Listed below are the calculated band gap, electron affinity and ionisation energy of 13 films that contain germanium. The calculations were done with HSE06@PBE in GPAW 26.7.0. The crystal structures used here had been relaxed beforehand with r2SCAN.

| crystal | crystal structure | film | band gap (eV) | electron affinity (eV) | ionisation energy (eV) |
|---|---|---|---|---|---|
| MgGeP2(110) | I-42d | 8.2 Å | 1.775 | 4.07 | 5.8 |
| HfGeO4(010) | Cmmm | 6.6 Å | 3.888 | 4.92 | 8.8 |
| SiGe2(001) | C2/c | 12.9 Å, H-capped | 1.465 | 3.33 | 4.8 |
| GeSnTe2(010) | Cm | 6.4 Å | 0.880 | 4.05 | 4.9 |
| Ge2SnO6(001) | C2/c | 7.9 Å | 2.667 | 5.87 | 8.5 |
| SiGe(110) | zinc blende | 11.8 Å, H-capped | 1.571 | 3.20 | 4.8 |
| Ge2SiN4(010) | P2_1/m | 6.0 Å | 2.671 | 4.33 | 7.0 |
| Al2Ge2O7(001) | C2/c | 9.1 Å | 5.395 | 3.86 | 9.3 |
| Al4GeO8(001) | C2/m | 7.6 Å | 3.697 | 4.18 | 7.9 |
| Mg2Ge(111) | antifluorite | 11.0 Å | 0.955 | 2.56 | 3.5 |
| SiGe5(100) | I-4m2 | 6.0 Å, H-capped | 2.124 | 2.82 | 4.9 |
| Si3Ge(11-20) | R3m | 15.5 Å, H-capped | 1.437 | 3.42 | 4.9 |
| GeSiC2(100) | P-4m2 | 7.9 Å, H-capped | 3.045 | 2.26 | 5.3 |

Among the crystals in the table, Al2Ge2O7(001) has the highest ionisation energy (9.3 eV) and Mg2Ge(111) has the lowest ionisation energy (3.5 eV). In most cases, a higher ionisation energy goes together with a larger band gap. The trend does not hold for GeSnTe2(010) and SiGe2(001). Although GeSnTe2(010) has the higher ionisation energy of the two (4.9 eV against 4.8 eV), its band gap is smaller than that of SiGe2(001) (0.880 eV against 1.465 eV). Averaged over the 4 crystals that contain oxygen, the ionisation energy is 8.6 eV. For the others, the mean is 5.1 eV.